We calculated the minimum direct gaps of 11 crystals with the zinc-blende structure. The method was LDA, and the program was FLEUR MaX-R8.1. The results fill the table below. The atom positions and cell shapes come from an earlier relaxation with PBEsol. The mean atomic mass is bookkeeping. It follows from the formula of each crystal.

```
crystal  mean atomic mass (u)  minimum direct gap (eV)
BN                         12                     8.72
BeS                        21                     5.46
SiC                        20                     4.51
MgO                        20                     3.52
ScN                        29                     2.31
ZnS                        49                     1.96
GaN                        42                     1.78
ZnSe                       72                     1.10
ZnO                        41                     0.64
CuBr                       72                     0.36
TiC                        30                     0.33
```

BN has the largest minimum direct gap in the table, at 8.72 eV. TiC has the smallest, at 0.33 eV. Sort the crystals by minimum direct gap, and the mean atomic mass mostly falls as you go. Not every crystal fits. ZnS has a larger minimum direct gap than TiC, 1.96 eV against 0.33 eV. Yet its mean atomic mass is higher, 49 u against 30 u.